# Minimum optical phonon frequency, bulk modulus and mean nearest-neighbour distance of crystals of space group Cmmm from calculation

The table below lists the minimum optical phonon frequency, bulk modulus and mean nearest-neighbour distance of 9 crystals of space group Cmmm, all of which were calculated with EAM in LAMMPS.

| crystal | min. optical phonon at Γ (cm⁻¹) | bulk modulus (GPa) | mean nearest-neighbour distance (Å) |
|---|---|---|---|
| Fe4Co5Pt | 24.1 | 197.3 | 2.441 |
| Fe14CoNi | 81.2 | 170.5 | 2.474 |
| FeCo2Ni | 116.7 | 162.4 | 2.507 |
| Fe2CoNi | 85.9 | 141.2 | 2.514 |
| Fe2CoPt | 82.2 | 171.1 | 2.558 |
| Co3Pd | 94.8 | 174.8 | 2.586 |
| Fe2CoPd | 83.0 | 157.6 | 2.603 |
| CuPd3 | 75.2 | 179.4 | 2.712 |
| Al7Co | 116.7 | 86.5 | 2.764 |

The bulk modulus spans a range from 86.5 GPa for Al7Co up to 197.3 GPa for Fe4Co5Pt. As a rule, though not without exceptions, the crystals with a higher minimum optical phonon frequency are those with a lower bulk modulus. Not all crystals follow the trend, as FeCo2Ni and Fe2CoNi show. The minimum optical phonon frequency is higher for FeCo2Ni (116.7 cm⁻¹ versus 85.9 cm⁻¹), but the bulk modulus of FeCo2Ni, 162.4 GPa, is higher than that of Fe2CoNi, 141.2 GPa. Along the series Fe2CoNi 141.2 GPa, Fe2CoPd 157.6 GPa, Fe2CoPt 171.1 GPa, in which a single element is replaced by the next heavier member of its group, the bulk modulus rises at every step.